**Crystals that contain lead: density and volume per atom**

Here we look at 8 crystals that contain lead. For each one, PBEsol calculations in VASP gave the density and volume per atom shown in the table.

```
crystal     structure  density (g/cm³)  volume per atom (Å³)
SrSnPb2        P4/mmm              8.8                  29.3
Mg2Pb2As3P        R3m              5.3                  28.2
Pb6SeS5          C2/m              7.8                  26.2
MgSnPbS3         I4mm              5.4                  22.9
NbSnPbC          P3m1              8.5                  20.9
Zr2SiPb        Pmn2_1              8.4                  20.7
Ca2MnPbO6        I4/m              6.1                  12.0
MgPb2H6        I4/mmm              7.0                  11.8
```

In this table, volume per atom and density show no clear relation. In g/cm³, density is 1.6605 times the mean atomic mass in u divided by the volume per atom in Å³. SrSnPb2 has the largest volume per atom, 29.3 Å³, and MgPb2H6 the smallest, 11.8 Å³. Not all of these crystals may be possible to make, and calculations of this kind cannot decide that. Some exist only on paper.